Properties of crystals of space group Fm-3m that contain lithium: Debye temperature, Young's modulus, mean nearest-neighbour distance and Poisson's ratio

Listed here are Debye temperature, Young's modulus, mean nearest-neighbour distance and Poisson's ratio for 9 crystals of space group Fm-3m that contain lithium. The values were obtained from calculations with PET-OMAD-S in UPET.

```json
[
  {"crystal": "LiScAl6", "elastic Debye temperature (K)": 574, "Young's modulus (GPa)": 127.6, "mean nearest-neighbour distance (Å)": 2.86, "Poisson's ratio": 0.2036},
  {"crystal": "Li3Sb", "elastic Debye temperature (K)": 327, "Young's modulus (GPa)": 55.1, "mean nearest-neighbour distance (Å)": 2.81, "Poisson's ratio": 0.2190},
  {"crystal": "Li6MgCl8", "elastic Debye temperature (K)": 368, "Young's modulus (GPa)": 45.9, "mean nearest-neighbour distance (Å)": 2.51, "Poisson's ratio": 0.2391},
  {"crystal": "LiW2O6", "elastic Debye temperature (K)": 581, "Young's modulus (GPa)": 294.7, "mean nearest-neighbour distance (Å)": 2.00, "Poisson's ratio": 0.2860},
  {"crystal": "Ba3Li", "elastic Debye temperature (K)": 88, "Young's modulus (GPa)": 8.7, "mean nearest-neighbour distance (Å)": 3.95, "Poisson's ratio": 0.2966},
  {"crystal": "LiPt7", "elastic Debye temperature (K)": 285, "Young's modulus (GPa)": 227.3, "mean nearest-neighbour distance (Å)": 2.74, "Poisson's ratio": 0.3346},
  {"crystal": "LiAg7", "elastic Debye temperature (K)": 256, "Young's modulus (GPa)": 97.6, "mean nearest-neighbour distance (Å)": 2.85, "Poisson's ratio": 0.3389},
  {"crystal": "LiPd7", "elastic Debye temperature (K)": 299, "Young's modulus (GPa)": 139.5, "mean nearest-neighbour distance (Å)": 2.72, "Poisson's ratio": 0.3643},
  {"crystal": "SrLi3", "elastic Debye temperature (K)": 95, "Young's modulus (GPa)": 3.3, "mean nearest-neighbour distance (Å)": 3.36, "Poisson's ratio": 0.4557}
]
```

The mean nearest-neighbour distance ranges from 2.00 Å for LiW2O6 to 3.95 Å for Ba3Li. Where the mean nearest-neighbour distance is larger, the Debye temperature is usually lower.

Not all crystals follow this pattern. For LiScAl6, the mean nearest-neighbour distance is 2.86 Å and thus larger than the 2.74 Å of LiPt7, while the Debye temperature of LiScAl6 (574 K) is higher than that of LiPt7 (285 K). For LiScAl6 and LiAg7, the values of mean nearest-neighbour distance lie close together (2.86 Å, 2.85 Å), whereas those of Debye temperature do not (574 K, 256 K).